Here 9 crystals of three elements are set side by side by their shear modulus and elastic constant C13. Every value was computed with SevenNet-0 using SevenNet 0.13.0.

<table>
<tr><th>crystal</th><th>structure</th><th>shear modulus (GPa)</th><th>C13 (GPa)</th></tr>
<tr><td>SnSiO4</td><td>I-4</td><td>15</td><td>14.39</td></tr>
<tr><td>SrPbF4</td><td>R-3m</td><td>27</td><td>44.69</td></tr>
<tr><td>MgCdO2</td><td>P-4m2</td><td>30</td><td>92.73</td></tr>
<tr><td>Al2GaNi2</td><td>P3m1</td><td>39</td><td>96.49</td></tr>
<tr><td>FeNiPt</td><td>P3m1</td><td>40</td><td>124.91</td></tr>
<tr><td>AgRh2Ru</td><td>P3m1</td><td>43</td><td>160.59</td></tr>
<tr><td>Fe2Ni5Ir</td><td>I4/mmm</td><td>50</td><td>142.80</td></tr>
<tr><td>YTaO4</td><td>I4_1md</td><td>61</td><td>120.16</td></tr>
<tr><td>MnCoNi6</td><td>P4/mmm</td><td>65</td><td>156.43</td></tr>
</table>

Of all the crystals listed, AgRh2Ru has the highest elastic constant C13, namely 160.59 GPa, and SnSiO4 the lowest, namely 14.39 GPa. In most cases, the crystals with the higher shear modulus are also the ones with the higher elastic constant C13. YTaO4 and AgRh2Ru go against the tendency: YTaO4 has the higher shear modulus of the two (61 GPa against 43 GPa), while its elastic constant C13 is lower (120.16 GPa against 160.59 GPa). Taken as a group, the 3 crystals that contain oxygen reach an average elastic constant C13 of 75.76 GPa, whereas the rest average 120.98 GPa.